For this report I calculated the density of states near the Fermi level and maximum shift of a host atom of 7 point defects in crystals that contain copper, using r2SCAN+D3(BJ)-ATM in the unnamed code, and the results are gathered in the table below.

```
crystal      crystal structure                                                             defect  DOS within 0.4 eV of the Fermi level (states/eV per atom)  max. shift of a host atom (Å)
In5CuSe8                 F-43m        Cu-on-Se antisite (next to 1 Cu and 3 In), cell of 28 atoms                                                       0.19                            0.3
AlCu3                    Fm-3m                 Al-on-Cu antisite (next to 8 Cu), cell of 32 atoms                                                       0.26                            0.0
Cu4Pd                     I4/m                                       Pd vacancy, cell of 29 atoms                                                       0.30                            0.1
CuSn                 NiAs type                                       Sn vacancy, cell of 31 atoms                                                       0.32                            0.1
Cu2AuPd6Sn3               Pmmm  Cu-on-Sn antisite (next to 2 Au, 2 Cu and 8 Pd), cell of 24 atoms                                                       0.33                            0.2
CuAuSn2                   P3m1                  Cu-on-Sn antisite (site 4 of 6), cell of 36 atoms                                                       0.33                            0.1
CuPd2Sn                 P4/mmm                                Sn-on-Pd antisite, cell of 32 atoms                                                       0.41                            0.2
```

I could not find a clear connection between the maximum shift of a host atom and the density of states near the Fermi level in these results.